Calculated lattice parameter a and shear modulus for crystals of space group Pm-3 that contain silicon

The table below contains 8 crystals of space group Pm-3 that contain silicon. For each of them it gives the lattice parameter a and shear modulus, which were calculated with MACE-MPA-0 using MACE.

```
crystal  a (Å)  shear modulus (GPa)
Cr6SiAs   4.52                  123
Ta6SiGe   5.08                  102
Nb6SiAs   5.14                   90
V6NiSi    4.66                   75
Mo6SiAs   4.95                   74
V6PdSi    4.73                   72
Nb6InSi   5.23                   72
V6AuSi    4.79                   62
```

The shear modulus ranges from 62 GPa for V6AuSi to 123 GPa for Cr6SiAs. Comparing the lattice parameter a with the shear modulus across the table, no clear pattern appears.